This table brings together 7 films that contain nitrogen and reports their ionisation energy, electron affinity and band gap, which we compute with PW91 in SIESTA 5.4.2. Before these calculations, the crystal structures had been relaxed with PBE.

| crystal | crystal structure | film | ionisation energy (eV) | electron affinity (eV) | band gap (eV) |
|---|---|---|---|---|---|
| YScInN3(010) | Imm2 | 9.5 Å | 3.737 | 2.49 | 1.2 |
| Mg2SiSnN4(100) | I-4 | 4.7 Å | 4.275 | 3.55 | 0.7 |
| Ti2N2O(010) | Cmc2_1 | 12.1 Å | 4.330 | 2.39 | 1.9 |
| Nb3N5(001) | Cmcm | 15.5 Å | 4.585 | 3.71 | 0.9 |
| InBPN(11-20) | P3m1 | 5.1 Å | 4.947 | 4.53 | 0.4 |
| AlBN2(11-20) | P3m1 | 4.3 Å | 4.963 | 3.14 | 1.8 |
| Ga2InN3(100) | Cmc2_1 | 5.0 Å | 5.871 | 4.75 | 1.1 |

A larger electron affinity usually goes with a smaller band gap, although the trend is not strict. Ga2InN3(100) and Mg2SiSnN4(100) run against this trend: Ga2InN3(100) has the larger electron affinity (4.75 eV against 3.55 eV), yet its band gap is larger, 1.1 eV against 0.7 eV. InBPN(11-20) has the smallest band gap of the set and Ti2N2O(010) the largest, with 0.4 eV and 1.9 eV.